### Calculated minimum direct gaps for crystals that contain rubidium

For 9 crystals that contain rubidium I calculated the minimum direct gaps with TPSS, using VASP 6.6.1. The results are in the table. The structures were not relaxed in these runs, as that had already been done with PBEsol. The mean atomic mass was not a result of the calculations but followed from the formula.

```
crystal,structure,minimum direct gap (eV),mean atomic mass (u)
RbKBrF,Pmmm,5.022,55.87
CsRbIn2BrCl5,Imm2,1.816,70.52
CsRbGa2BrCl5,Imm2,2.010,61.50
Rb2LuYMg8Sb8,C2/m,0.542,80.17
RbH,rock salt,3.385,43.24
CsRbAl2BrCl5,Imm2,2.236,52.95
CsRbTl2BrCl5,Imm2,1.422,88.43
Rb2BaMgP2O8,P-3m1,5.774,37.32
RbLiTa2O6,P4/mmm,2.290,55.03
```

In terms of minimum direct gap, Rb2BaMgP2O8 was at the top with 5.774 eV and Rb2LuYMg8Sb8 at the bottom with 0.542 eV. There was a general tendency for a higher mean atomic mass to go with a smaller minimum direct gap.

RbKBrF and CsRbAl2BrCl5 did not fit this. The mean atomic mass of RbKBrF was higher (55.87 u against 52.95 u), but its minimum direct gap was larger, 5.022 eV against 2.236 eV. For the 4 crystals that contain chlorine, the minimum direct gap averaged 1.871 eV, compared with 3.403 eV for the remaining ones.